Calculated density of states near the Fermi level and Fermi velocity for crystals that contain indium

The following table gives density of states near the Fermi level and Fermi velocity for 14 crystals that contain indium, as calculated by VASP at the revTPSS level. The calculations use structures previously relaxed with PBEsol. Unlike the other columns, mean atomic mass does not come from the calculations but from the formula.

| crystal | mean atomic mass (u) | DOS within 0.2 eV of the Fermi level (states/eV per atom) | mean Fermi velocity (×10⁵ m/s) |
|---|---|---|---|
| InCuAu2 (Pmmm) | 143 | 0.29 | 11.4 |
| InAgAu2 (Pmm2) | 154 | 0.26 | 11.4 |
| LiIn2Pd (Heusler) | 86 | 0.25 | 10.8 |
| ZnAlIn (P4mm) | 69 | 0.36 | 9.8 |
| LuInAu2 (Heusler) | 171 | 0.39 | 9.0 |
| InSe (rock salt) | 97 | 0.48 | 8.7 |
| InSe (NiAs type) | 97 | 0.33 | 7.8 |
| LuInAg2 (Heusler) | 126 | 0.33 | 7.7 |
| In2TeS (R-3m) | 97 | 0.47 | 7.4 |
| LuInCu2 (Heusler) | 104 | 0.32 | 7.2 |
| InAu2Pd (Pmmm) | 154 | 0.46 | 6.5 |
| MnInNiAu (F-43m) | 106 | 0.53 | 6.2 |
| MnInNiPt (F-43m) | 106 | 0.58 | 5.6 |
| InNiAu2 (Pmmm) | 142 | 0.57 | 5.1 |

Fermi velocity increases at every step down the group in the series LuInCu2 7.2 ×10⁵ m/s, LuInAg2 7.7 ×10⁵ m/s, LuInAu2 9.0 ×10⁵ m/s. The data show a general tendency for Fermi velocity to fall as density of states near the Fermi level rises. One exception: density of states near the Fermi level is 0.39 states/eV per atom for LuInAu2 and 0.32 states/eV per atom for LuInCu2, while Fermi velocity is 9.0 ×10⁵ m/s for LuInAu2 and 7.2 ×10⁵ m/s for LuInCu2, so the Fermi velocity of LuInAu2 is higher despite its higher density of states near the Fermi level. Crystals that contain nickel (3 entries) have a mean Fermi velocity of 5.6 ×10⁵ m/s, the others one of 8.9 ×10⁵ m/s.